## Net spin moment per atom and density of states near the Fermi level of crystals of three elements

We start with a table of 9 crystals of three elements. Its columns show the net spin moment per atom and density of states near the Fermi level, each calculated with FLEUR at the LDA level. Before these calculations, the crystal structures were relaxed with a different method, PBEsol.

| crystal | structure | net moment per atom (μB) | DOS within 0.2 eV of the Fermi level (states/eV per atom) |
|---|---|---|---|
| MnCoPt6 | P4/mmm | 0.86 | 1.37 |
| MnFe4Co3 | P4/mmm | 1.95 | 1.15 |
| Nb2FeRu | P4/mmm | 0.33 | 0.91 |
| Fe6CoPt | P4/mmm | 2.17 | 0.87 |
| Co3Pb2S2 | R-3m | 0.00 | 0.86 |
| Fe6Ge2B | P-62m | 1.31 | 0.74 |
| FeCoB2 | Pmn2_1 | 0.24 | 0.70 |
| MnAlSn | P4/nmm | 0.56 | 0.70 |
| MnAg2Sn | Heusler | 1.00 | 0.38 |

The density of states near the Fermi level ranges from 0.38 states/eV per atom for MnAg2Sn up to 1.37 states/eV per atom for MnCoPt6. There is no clear link between the net spin moment per atom and the density of states near the Fermi level among these crystals. If we pick out the 5 crystals that contain cobalt, their average density of states near the Fermi level is 0.99 states/eV per atom. For the others, it is 0.68 states/eV per atom.